For 13 hydrogen interstitials, we calculated maximum gap near the Fermi level and maximum shift of a host atom with GFN1-xTB in tblite. The results are in the table.

| crystal | crystal structure | defect | max. gap near the Fermi level (eV) | max. shift of a host atom (Å) |
|---|---|---|---|---|
| Si4SnC5 | R3m | H interstitial, cell of 41 atoms | 0.9 | 0.5 |
| Si | I4_1/amd | H interstitial, +1% biaxial strain in the (001) plane, cell of 33 atoms | 0.4 | 0.4 |
| SiC | Amm2 | H interstitial, +3% biaxial strain in the (001) plane, cell of 33 atoms | 1.0 | 0.5 |
| Si7SnC8 | Pm | H interstitial, cell of 33 atoms | 1.2 | 0.5 |
| W4Se7S | P3m1 | H interstitial, cell of 37 atoms | 0.5 | 0.1 |
| MoSeS | P-3m1 | H interstitial, +3.6% biaxial strain in the (0001) plane, cell of 25 atoms | 0.9 | 0.1 |
| W3MoS8 | P-6m2 | H interstitial, cell of 49 atoms | 0.9 | 0.1 |
| B2PN | R3m | H interstitial, cell of 29 atoms | 0.8 | 0.7 |
| WSe2 | P6_3/mmc | H interstitial, cell of 25 atoms | 0.8 | 0.1 |
| WS2 | P6_3/mmc | H interstitial, cell of 25 atoms | 1.1 | 0.2 |
| Si2Ge | C2/m | H interstitial, cell of 37 atoms | 0.2 | 0.4 |
| SiGe | C2/m | H interstitial, cell of 37 atoms | 0.3 | 0.4 |
| Si5SnC6 | P3m1 | H interstitial, cell of 37 atoms | 1.6 | 0.2 |

Sorted by maximum gap near the Fermi level, the crystals show no clear pattern in maximum shift of a host atom. For the 3 crystals that contain tin, the maximum gap near the Fermi level averages 1.2 eV. The remaining crystals average 0.7 eV. The H interstitial in Si5SnC6 has the largest maximum gap near the Fermi level, at 1.6 eV. The H interstitial in Si2Ge has the smallest maximum gap near the Fermi level, at 0.2 eV.